Crystals of four elements and their effective hole masses

Calculations with Quantum ESPRESSO at the WC level have now been completed for 15 crystals of four elements, and the table gives their effective hole masses. As input, the calculations used structures previously relaxed with PBEsol. The mean atomic mass is not a calculated result but follows from the formula.

```
crystal	structure	mean atomic mass (u)	hole mass (mₑ)
Y2SiGeO7	Cm	35.5	2.866
Rb2BrClO6	Cm	38.2	2.288
Li2TaSbO6	R-3	41.3	2.048
LuYAl2O6	P4/mmm	41.4	0.737
BaSrTi2O6	P4mm	41.7	1.170
Mg2ZnCdS4	Pm	44.3	0.639
ZnCdSn2O6	R3	51.1	2.548
AlGa2As2P	I-4m2	57.9	0.167
ZrTiPb2O6	P4/mmm	64.9	0.431
K4HgAsP	R3m	66.1	2.038
WMoPb2O8	I-4	68.5	1.367
Zn4TeSe2S	Pm	72.4	0.259
TiPbTeO2	P4mm	82.9	0.484
K2Ag2TeSe	P4mm	83.4	0.281
Cd5HgSe3S3	Cm	91.3	0.142
```

At 2.866 mₑ, the effective hole mass of Y2SiGeO7 is the largest in the set, while Cd5HgSe3S3 comes lowest with 0.142 mₑ. As a rule, a higher mean atomic mass goes along with a smaller effective hole mass in this table. For K4HgAsP and Mg2ZnCdS4, things go the other way: K4HgAsP leads in mean atomic mass with 66.1 u against 44.3 u, but its effective hole mass is larger, at 2.038 mₑ compared with 0.639 mₑ. In the comparison of TiPbTeO2 with AlGa2As2P, we found a further exception. Here TiPbTeO2 has the higher mean atomic mass (82.9 u versus 57.9 u for AlGa2As2P), and still its effective hole mass is larger (0.484 mₑ versus 0.167 mₑ). Taking the 3 crystals that contain selenium separately, their mean effective hole mass is 0.227 mₑ, and that of the others 1.399 mₑ. The mean atomic mass of Li2TaSbO6 (41.3 u) is close to that of LuYAl2O6 (41.4 u), but the effective hole mass is not: 2.048 mₑ compared with 0.737 mₑ.